## Crystals of space group Pm-3m: bulk modulus, density and mean nearest-neighbour distance

Each row holds one of 10 crystals of space group Pm-3m, together with its bulk modulus, density and mean nearest-neighbour distance. The values come from LDA calculations run in CP2K 2026.2.

| crystal | bulk modulus (GPa) | density (g/cm³) | mean nearest-neighbour distance (Å) |
|---|---|---|---|
| AlIn3N4 | 204 | 7.688 | 2.2598 |
| Sn3PbSe4 | 62 | 7.044 | 2.9590 |
| Ca4TeSe3 | 53 | 4.174 | 2.9663 |
| Cr3GaN | 285 | 7.569 | 2.0285 |
| S | 102 | 3.307 | 2.5249 |
| Cr3AlN | 279 | 6.211 | 2.0295 |
| SnPb3Se4 | 61 | 8.229 | 2.9866 |
| Cr3InN | 264 | 8.347 | 2.0795 |
| Sn3PbS4 | 66 | 6.136 | 2.8600 |
| Cd3PbS4 | 79 | 6.742 | 2.7461 |

Across the table, a lower bulk modulus is mostly found in crystals whose mean nearest-neighbour distance is larger. For SnPb3Se4 and Ca4TeSe3 the tendency is reversed: mean nearest-neighbour distance 2.9866 Å against 2.9663 Å, bulk modulus 61 GPa against 53 GPa, so SnPb3Se4 has the larger mean nearest-neighbour distance but the higher bulk modulus. A single element is replaced by the next heavier one from the same group in this series, but the mean nearest-neighbour distance neither rises nor falls throughout: Cr3AlN 2.0295 Å, Cr3GaN 2.0285 Å, Cr3InN 2.0795 Å.